## Sheets that contain oxygen, computed energy above the bulk and mean nearest-neighbour distance

This table holds calculated energy above the bulk and mean nearest-neighbour distance for 11 sheets that contain oxygen. The calculations used PET-MAD-S 1.6+D3(BJ) as implemented in UPET.

```
crystal            form  energy above the bulk (J/m²)  mean nearest-neighbour distance (Å)
PtO2           2 layers                           0.4                                 2.03
SnO2           2 layers                           0.3                                 2.09
SnPb3O4    single layer                           0.4                                 2.18
V2O5           2 layers                           0.4                                 1.69
GaInO2     single layer                           0.6                                 2.02
Bi2S2O     single layer                           0.6                                 2.49
BiIO       single layer                           0.3                                 2.68
Tl2O           4 layers                           0.4                                 2.53
In2BrClO2  single layer                           0.2                                 2.29
CaCl2O4        2 layers                           0.4                                 1.70
CdBiClO2   single layer                           1.0                                 2.20
```

The largest mean nearest-neighbour distance belongs to BiIO, at 2.68 Å. The smallest mean nearest-neighbour distance belongs to V2O5, at 1.69 Å. Sorting by the mean nearest-neighbour distance gives no recognizable order in the energy above the bulk. For SnPb3O4 and CdBiClO2 the mean nearest-neighbour distance agrees closely (2.18 Å, 2.20 Å), while the energy above the bulk differs clearly (0.4 J/m², 1.0 J/m²).